I've put the Fermi velocity and density of states near the Fermi level of 19 crystals of four elements into the table below. The figures come from PBE calculations run in GPAW. The structures had already been relaxed with PBEsol before any of these calculations.

| crystal | mean Fermi velocity (×10⁵ m/s) | DOS within 0.2 eV of the Fermi level (states/eV per atom) |
|---|---|---|
| ZnPbAsI (Pmm2) | 3.9 | 0.3 |
| CoNiPtRu (Pmmm) | 2.8 | 1.5 |
| MgZrInRu (P4mm) | 4.2 | 0.5 |
| HfTiCN (R3m) | 6.7 | 0.3 |
| MgFeCuMo (P4mm) | 3.4 | 0.7 |
| AlGaCoPd (P4mm) | 5.4 | 0.4 |
| TaCoRhRu (Pmmm) | 3.8 | 0.9 |
| LuAlNiRe (F-43m) | 4.0 | 0.8 |
| MgCuNF (P3m1) | 1.2 | 1.2 |
| NiPdPtRu (Pmmm) | 3.0 | 1.5 |
| CsGaSeO (Pmm2) | 3.4 | 0.2 |
| AlGaSbN (P3m1) | 8.1 | 0.3 |
| CdHgTeSe (Amm2) | 7.2 | 0.2 |
| PtIrSiGe (P4mm) | 5.3 | 0.4 |
| CsGaTeO (Pmm2) | 9.1 | 0.2 |
| LiAlCuAu (F-43m) | 11.8 | 0.3 |
| TaAlRhRu (P4mm) | 4.3 | 0.6 |
| GaInAsN (P3m1) | 4.5 | 0.1 |
| InBSbN (Pmm2) | 7.4 | 0.2 |

If you compare two crystals, the one with the higher Fermi velocity usually has the lower density of states near the Fermi level. AlGaCoPd goes against this: its Fermi velocity is higher than that of CsGaSeO (5.4 ×10⁵ m/s against 3.4 ×10⁵ m/s), yet its density of states near the Fermi level is higher (0.4 states/eV per atom against 0.2 states/eV per atom). LiAlCuAu is another exception: its Fermi velocity is higher than that of GaInAsN (11.8 ×10⁵ m/s against 4.5 ×10⁵ m/s), yet its density of states near the Fermi level is higher (0.3 states/eV per atom against 0.1 states/eV per atom). LiAlCuAu has the highest Fermi velocity in the table, at 11.8 ×10⁵ m/s, and MgCuNF the lowest, at 1.2 ×10⁵ m/s. The 3 crystals that contain magnesium have a mean Fermi velocity of 2.9 ×10⁵ m/s, compared with 5.7 ×10⁵ m/s for the rest.